## Calculated mean nearest-neighbour distance, band gap and energy above the bulk for sheets that contain selenium

Below are the mean nearest-neighbour distance, band gap and energy above the bulk of 6 sheets that contain selenium. All values were calculated with PBE+D3 using GPAW.

| crystal | form | mean nearest-neighbour distance (Å) | band gap (eV) | energy above the bulk (J/m²) |
|---|---|---|---|---|
| Ga2SeS | 3 layers | 2.424 | 1.5 | 0.3 |
| GeSeS | 2 layers | 2.489 | 0.0 | 0.3 |
| GaInSeS | 3 layers | 2.514 | 0.8 | 0.3 |
| SnSeS | 4 layers | 2.647 | 0.4 | 0.3 |
| InSe | single layer | 2.664 | 1.5 | 0.3 |
| SnSe2 | 4 layers | 2.735 | 0.7 | 0.3 |

We see no clear relation between the mean nearest-neighbour distance and the band gap in this table.